The table lists substitution energy and change in volume per atom for 13 cadmium-doped crystals, calculated with PBEsol in GPAW 26.7.0.

<table>
<tr><th>crystal</th><th>crystal structure</th><th>defect</th><th>substitution energy (eV)</th><th>change in volume (%)</th></tr>
<tr><td>YCu</td><td>CsCl type</td><td>Cd-doped, cell of 32 atoms</td><td>0.0</td><td>1.5</td></tr>
<tr><td>Al</td><td>I4/mmm</td><td>Cd-doped, cell of 36 atoms</td><td>0.5</td><td>1.0</td></tr>
<tr><td>In3SbAs2</td><td>Cm</td><td>Cd-doped, cell of 24 atoms</td><td>0.6</td><td>-0.5</td></tr>
<tr><td>ZrAl2</td><td>P6_3/mmc</td><td>Cd-doped, cell of 36 atoms</td><td>0.7</td><td>0.6</td></tr>
<tr><td>Ga2HgTe4</td><td>I-4</td><td>Cd-doped, cell of 35 atoms</td><td>0.7</td><td>0.3</td></tr>
<tr><td>Cu3AgI4</td><td>P-43m</td><td>Cd-doped, cell of 32 atoms</td><td>1.0</td><td>1.8</td></tr>
<tr><td>AlGa3In2As6</td><td>Pm</td><td>Cd-doped, cell of 24 atoms</td><td>1.0</td><td>1.3</td></tr>
<tr><td>GaAlAs2</td><td>P3m1</td><td>Cd-doped, cell of 36 atoms</td><td>1.1</td><td>0.8</td></tr>
<tr><td>Al5GaAs6</td><td>P3m1</td><td>Cd-doped, cell of 48 atoms</td><td>1.1</td><td>0.6</td></tr>
<tr><td>Ga3AlAs4</td><td>Cm</td><td>Cd-doped, cell of 32 atoms</td><td>1.3</td><td>1.0</td></tr>
<tr><td>AlCuRu</td><td>half-Heusler</td><td>Cd-doped, cell of 24 atoms</td><td>1.4</td><td>1.4</td></tr>
<tr><td>Al2AsP</td><td>R3m</td><td>Cd-doped, cell of 28 atoms</td><td>1.7</td><td>1.1</td></tr>
<tr><td>Nb6BiSb</td><td>Pm-3</td><td>Cd-doped, cell of 32 atoms</td><td>2.4</td><td>0.2</td></tr>
</table>

Of all entries, Cd-doped Cu3AgI4 reaches the largest change in volume per atom (1.8 %), while Cd-doped In3SbAs2 has the smallest (-0.5 %). The change in volume per atom and the substitution energy do not follow each other in any clear way here. Mean change in volume per atom: 1.6 % for the 3 entries that contain copper, 0.6 % for the rest. The defects carry no charge. Each energy assumes atoms are exchanged with the pure elements.